The table below lists the density, formation energy and mean nearest-neighbour distance of 8 crystals of space group Cm, as calculated with BEEF-vdW in VASP 6.6.1.

| crystal | density (g/cm³) | formation energy (eV/atom) | mean nearest-neighbour distance (Å) |
|---|---|---|---|
| NbW2CN2 | 13.0 | -0.468 | 2.19 |
| TiW2CN2 | 12.4 | -0.676 | 2.17 |
| VMoSiGe3 | 7.4 | -0.150 | 2.64 |
| TaNb2Al7Ni2 | 6.1 | -0.293 | 2.67 |
| V2Mo2Si7Ge | 5.8 | -0.380 | 2.58 |
| Cu4GeSnTe6 | 5.7 | -0.116 | 2.64 |
| Cu4SiGeTe6 | 5.5 | -0.081 | 2.59 |
| K2TaNbO6 | 5.5 | -2.653 | 2.08 |

The table shows a broad tendency for the formation energy to follow the mean nearest-neighbour distance: where the mean nearest-neighbour distance is larger, the formation energy is usually higher too. TaNb2Al7Ni2 departs from this tendency. Its mean nearest-neighbour distance is larger than that of Cu4SiGeTe6 (2.67 Å against 2.59 Å), yet its formation energy is lower (-0.293 eV/atom against -0.081 eV/atom).